We calculate the density and volume per atom of 11 crystals of space group Fmm2 with MACE-MPA-0, using MACE, and collect the results in the table below. The formula alone fixes the mean atomic mass, so this column does not come from the calculations.

| crystal | density (g/cm³) | volume per atom (Å³) | mean atomic mass (u) |
|---|---|---|---|
| Al8SbAs4PN2 | 3.7 | 19.62 | 44 |
| Al3Cu2Rh | 6.1 | 14.06 | 52 |
| NbWMoSi6 | 7.3 | 13.77 | 60 |
| Ta2V2C3N | 10.3 | 10.36 | 64 |
| Ga4TeSeS2 | 4.5 | 25.28 | 69 |
| Cu12SiGeSn2 | 8.5 | 13.46 | 69 |
| SrCuGe3 | 5.9 | 20.76 | 74 |
| W3Si5Ge | 10.2 | 13.77 | 85 |
| ZrHf6TaN8 | 13.1 | 11.57 | 91 |
| MnFePt | 12.3 | 13.82 | 102 |
| Sr4BiSb | 4.9 | 38.65 | 114 |

In general, a higher density goes with a smaller volume per atom in this table. MnFePt and Cu12SiGeSn2 go against the tendency. The density of MnFePt is higher (12.3 g/cm³, compared with 8.5 g/cm³), and still its volume per atom is larger: 13.82 Å³ compared with 13.46 Å³. The mean atomic mass decides the comparison here. It reaches 102 u in MnFePt but only 69 u in Cu12SiGeSn2, so MnFePt ends up denser even with its larger volume per atom. Sr4BiSb and Al8SbAs4PN2 also break the trend: Sr4BiSb has the higher density (4.9 g/cm³ against 3.7 g/cm³), yet its volume per atom is larger (38.65 Å³ against 19.62 Å³). Although Sr4BiSb has the larger volume per atom, it is the denser of the two, because its atoms are heavier on average: 114 u against 44 u for Al8SbAs4PN2. The volume per atom is largest for Sr4BiSb, at 38.65 Å³, and smallest for Ta2V2C3N, at 10.36 Å³.